Calculations with PBE in CP2K 2026.2 gave the Young's modulus and mean nearest-neighbour distance listed here. The table holds 17 crystals that contain tin.

| crystal | structure | Young's modulus (GPa) | mean nearest-neighbour distance (Å) |
|---|---|---|---|
| SiSn3C4 | P-43m | 247 | 2.04 |
| SnAs | rock salt | 94 | 2.92 |
| Ge3Sn3Pb4 | Imm2 | 41 | 2.80 |
| HfGe2SnO8 | C222 | 149 | 1.96 |
| Si5GeSn2 | Pmm2 | 112 | 2.45 |
| Si3Ge4Sn | P-43m | 115 | 2.47 |
| MnRh2Sn | Heusler | 92 | 2.75 |
| SiSn | wurtzite | 93 | 2.63 |
| Cs2SnI6 | Fm-3m | 9 | 3.23 |
| Cd2SnF6 | Cmmm | 56 | 2.42 |
| HfSnO4 | Cmmm | 237 | 2.09 |
| Mg4SnN4 | P-43m | 143 | 2.12 |
| ZnSnTeSe | R3m | 46 | 2.74 |
| HfSiGeSnO8 | Cmm2 | 286 | 1.89 |
| Hf3SnC4 | P-43m | 121 | 2.18 |
| LaSn2Pb | P4/mmm | 57 | 3.47 |
| Ca3SnO | Pm-3m | 108 | 2.63 |

HfSiGeSnO8 has the highest Young's modulus, at 286 GPa. Cs2SnI6 has the lowest, at 9 GPa. Compare Young's modulus and mean nearest-neighbour distance. In most cases, the crystal with the higher Young's modulus has the smaller mean nearest-neighbour distance.

The tendency does not hold for SnAs and Cd2SnF6. The Young's modulus is 94 GPa for SnAs and 56 GPa for Cd2SnF6. The mean nearest-neighbour distance is 2.92 Å for SnAs and 2.42 Å for Cd2SnF6, so larger for SnAs. LaSn2Pb and Ge3Sn3Pb4 are another exception. The Young's modulus of LaSn2Pb is higher, 57 GPa against 41 GPa. Yet its mean nearest-neighbour distance is larger: 3.47 Å against 2.80 Å. Consider the 4 crystals that contain hafnium. On average their Young's modulus is 198 GPa. The remaining crystals average 93 GPa.